Here we collect 12 point defects in crystals that contain magnesium. For each one the table gives the defect formation energy and maximum atomic spin moment, calculated with r2SCAN using the unnamed plane-wave code.

| crystal | crystal structure | defect | defect formation energy (eV) | max. spin moment of an atom (μB) |
|---|---|---|---|---|
| MgMnCr4Se8 | F-43m | Mg interstitial, cell of 29 atoms | 0.23 | 4.29 |
| MgZnW2O8 | P2 | W vacancy (site 2 of 2), cell of 23 atoms | 17.96 | 1.19 |
| MgCuO3 | R-3 | O vacancy, cell of 39 atoms | 0.34 | 0.74 |
| MgZnSn2O6 | R3 | Sn vacancy (site 1 of 2), cell of 39 atoms | 10.66 | 0.64 |
| MgZn2O3 | P6_3mc | Zn vacancy (site 1 of 2), cell of 47 atoms | 6.17 | 0.43 |
| MgS | P6_3mc | Mg vacancy (site 3 of 4), cell of 63 atoms | 3.04 | 0.41 |
| Mg3BN3 | P4/mmm | Mg vacancy (5-fold site), cell of 55 atoms | 3.29 | 0.39 |
| Mg2Zn5O7 | R3m | Zn vacancy (site 3 of 5), cell of 41 atoms | 6.09 | 0.36 |
| Ba3MgTaNbO9 | P3m1 | Ba vacancy (site 2 of 3), cell of 29 atoms | 9.88 | 0.33 |
| MgZnO2 | P-4m2 | Zn vacancy, cell of 31 atoms | 6.60 | 0.31 |
| Mg2ZnO3 | P-3m1 | Zn vacancy, cell of 23 atoms | 6.03 | 0.23 |
| Mg5ZnO6 | Cm | Mg vacancy (site 4 of 5), cell of 35 atoms | 8.75 | 0.20 |

The W vacancy in MgZnW2O8 comes out on top in defect formation energy, at 17.96 eV, while the Mg interstitial in MgMnCr4Se8 sits at the bottom with 0.23 eV. We do not see any clear link between maximum atomic spin moment and defect formation energy for these crystals. Crystals that contain oxygen (9 of them) have a mean defect formation energy of 8.05 eV, whereas the other crystals average 2.19 eV. The defect energies are for neutral defects, with atoms exchanged with the pure elements.